Calculated formation energy and volume per atom of crystals of three elements

Listed below are the formation energy and volume per atom of 8 crystals of three elements, as calculated using PBE and the VASP code. The mean atomic mass is not a calculated quantity but follows directly from the chemical formula. PBE usually gives volumes slightly larger than measured, and hence densities that are slightly too low.

| crystal | structure | formation energy (eV/atom) | mean atomic mass (u) | volume per atom (Å³) |
|---|---|---|---|---|
| YHO2 | Pmn2_1 | -2.652 | 30.5 | 11.74 |
| HfTa2N3 | P-3m1 | -1.159 | 97.1 | 11.05 |
| TmMn4P2 | P4_2/mnm | -0.713 | 64.4 | 12.70 |
| V5Si3B | P6_3/mcm | -0.640 | 38.9 | 12.11 |
| Y2In8Co | P4/mmm | -0.317 | 105.0 | 23.53 |
| Dy3Co8Sn4 | P6_3mc | -0.304 | 95.6 | 17.00 |
| Hf9Cr4P | P6_3/mmc | -0.206 | 131.8 | 18.46 |
| MnCr4In | P6_3mc | 0.310 | 63.0 | 13.36 |

For most of the crystals, a larger volume per atom goes together with a higher formation energy. Not all crystals follow this pattern. The volume per atom is larger for Y2In8Co (23.53 Å³) than for MnCr4In (13.36 Å³), whereas the formation energy of Y2In8Co (-0.317 eV/atom) is lower than that of MnCr4In (0.310 eV/atom). The largest volume per atom in the table is that of Y2In8Co, at 23.53 Å³, whereas HfTa2N3, at 11.05 Å³, has the smallest.